### A table of outward shift of the neighbours, defect formation energy and maximum shift of a host atom for point defects in crystals that contain tin

Using PET-OMat-S in UPET, we calculated the outward shift of the neighbours, defect formation energy and maximum shift of a host atom of 10 point defects in crystals that contain tin, and the results are listed below.

| crystal | crystal structure | defect | mean outward shift of neighbours (Å) | defect formation energy (eV) | max. shift of a host atom (Å) |
|---|---|---|---|---|---|
| Zr2Sn2SeS7 | Cm | Sn-on-S antisite (site 2 of 5), cell of 24 atoms | 0.138 | 0.36 | 0.41 |
| SiGe4Sn3 | Cm | Sn-on-Si antisite, cell of 32 atoms | 0.163 | 0.01 | 0.22 |
| Si5Ge6Sn | P3m1 | Sn-on-Ge antisite (site 6 of 6), cell of 36 atoms | 0.132 | 0.36 | 0.14 |
| Cu3Ag3Sn2 | Pm | Sn-on-Ag antisite (site 1 of 3), cell of 32 atoms | 0.040 | 0.58 | 0.36 |
| CuSn | NiAs type | Sn vacancy, cell of 31 atoms | 0.072 | 1.24 | 0.10 |
| Ge3Sn3N8 | R3 | Ge vacancy, cell of 27 atoms | 0.280 | 6.81 | 0.68 |
| Si2Ge3Sn | P3m1 | Sn-on-Ge antisite (site 1 of 6), cell of 48 atoms | 0.115 | 0.20 | 0.16 |
| Si4SnC5 | R3m | Si vacancy (site 1 of 4), cell of 39 atoms | 0.196 | 6.92 | 0.30 |
| SnGeSiC | P3m1 | Ge-on-Si antisite, cell of 36 atoms | 0.050 | 0.40 | 0.07 |
| Si5GeSnC5 | P3m1 | Ge-on-C antisite (site 2 of 5), cell of 36 atoms | 0.318 | 1.71 | 0.62 |

On the whole, maximum shift of a host atom and outward shift of the neighbours go together here: where the maximum shift of a host atom is larger, the outward shift of the neighbours is usually larger too. Exceptions exist. Take the Sn-on-Ag antisite in Cu3Ag3Sn2: its maximum shift of a host atom, 0.36 Å, is larger than that of the Sn-on-Ge antisite in Si5Ge6Sn, 0.14 Å. Yet its outward shift of the neighbours, 0.040 Å, is smaller than that of the Sn-on-Ge antisite in Si5Ge6Sn, 0.132 Å.

Likewise, the maximum shift of a host atom of the Sn-on-S antisite in Zr2Sn2SeS7 (0.41 Å) is larger than that of the Si vacancy in Si4SnC5 (0.30 Å), yet the outward shift of the neighbours of the Sn-on-S antisite in Zr2Sn2SeS7 is smaller, at 0.138 Å against 0.196 Å. At the top end of the outward shift of the neighbours range sits the Ge-on-C antisite in Si5GeSnC5 with 0.318 Å, and at the bottom end sits the Sn-on-Ag antisite in Cu3Ag3Sn2 with 0.040 Å.